### A table of density of states near the Fermi level and Fermi velocity for crystals that contain tellurium

Using FLEUR MaX-R8.1 with LDA, we calculated the density of states near the Fermi level and Fermi velocity of 11 crystals that contain tellurium. The results are tabulated here. Geometry relaxation had been carried out with PBE+D3(BJ) before these calculations. Mean atomic mass is derived from composition, not from the calculations.

```
crystal  structure  mean atomic mass (u)  DOS within 0.2 eV of the Fermi level (states/eV per atom)  mean Fermi velocity (×10⁵ m/s)
TaTe2          R3m                   145                                                      0.884                            2.65
IrTe2    CdI2 type                   149                                                      0.577                            6.00
RhTe2    CdI2 type                   119                                                      0.544                            6.58
NiTe2    CdI2 type                   105                                                      0.528                            6.31
PtTe          R-3m                   161                                                      0.484                            8.17
PdTe2    CdI2 type                   121                                                      0.483                            6.78
TiTeS         P3m1                    69                                                      0.450                            3.20
PdTeSe        P3m1                   104                                                      0.439                            6.32
HfTe2    CdI2 type                   145                                                      0.309                            5.22
HfTeSe        P3m1                   128                                                      0.238                            4.33
CdTe     NiAs type                   120                                                      0.228                            4.96
```

Fermi velocities range from 2.65 ×10⁵ m/s for TaTe2 to 8.17 ×10⁵ m/s for PtTe. Within this table, Fermi velocity gives little indication of density of states near the Fermi level.